### Calculated band gap and lattice parameter a: crystals of space group Fm-3m that contain oxygen

For 14 crystals of space group Fm-3m that contain oxygen, we calculated the band gap and lattice parameter a with r2SCAN, using VASP 6.6.1. The results are collected in the table.

```
crystal	band gap (eV)	a (Å)
Sr2LaTiO6	0.0	8.48
SrPb2TeO6	2.6	8.48
TaTlPb2O6	2.5	8.32
BaNb2PbO6	0.0	8.16
Ba2ZnTeO6	1.5	8.15
ZrRuPb2O6	0.0	8.10
KNb2BiO6	0.0	8.06
TaFePb2O6	1.2	8.00
TiTaSn2O6	0.0	7.98
Mg2HfTiO6	1.9	7.85
Sr2HfFeO6	0.0	7.84
Ca2MgWO6	3.2	7.79
Sr2TaAlO6	4.1	7.79
CaV2O6	0.2	7.41
```

In this table, the band gap and the lattice parameter a show no clear relation.